**Results for crystals that contain hafnium: volume per atom and density of states near the Fermi level**

Calculations with rVV10 in the unnamed code gave the volume per atom and density of states near the Fermi level listed here for 9 crystals that contain hafnium. The mean atomic mass needed no calculation beyond the formula.

```
crystal     structure  mean atomic mass (u)  volume per atom (Å³)  DOS within 0.2 eV of the Fermi level (states/eV per atom)
Sr2HfNbO6      P4/mmm                 54.26                 13.97                                                        0.3
Sr2HfRuO6      P4/mmm                 55.08                 13.54                                                        0.2
ZrHfTeS3           Cm                 82.25                 25.51                                                        0.1
HfTi2Se6        P-31m                 83.12                 23.59                                                        0.3
HfC              P3m1                 95.25                 14.71                                                        0.4
Hf2TeS3          P3m1                 96.79                 24.45                                                        0.4
HfTiTe2Se2       P3m1                106.58                 27.09                                                        0.4
Hf3Te2Se4        P3m1                122.95                 27.60                                                        0.2
Hf3Te2         I4/mmm                158.13                 25.60                                                        0.5
```

The smallest volume per atom in the table belonged to Sr2HfRuO6 (13.54 Å³), the largest to Hf3Te2Se4 (27.60 Å³). Crystals with a higher mean atomic mass mostly had a larger volume per atom as well. HfC and ZrHfTeS3 went against this. HfC had the higher mean atomic mass, 95.25 u against 82.25 u, but its volume per atom, 14.71 Å³, was smaller than the 25.51 Å³ of ZrHfTeS3. Although HfC and Hf2TeS3 were nearly equal in mean atomic mass (95.25 u, 96.79 u), the volume per atom was 14.71 Å³ for HfC and 24.45 Å³ for Hf2TeS3. The mean volume per atom was 26.05 Å³ for the 5 crystals that contain tellurium, against 16.45 Å³ for the rest.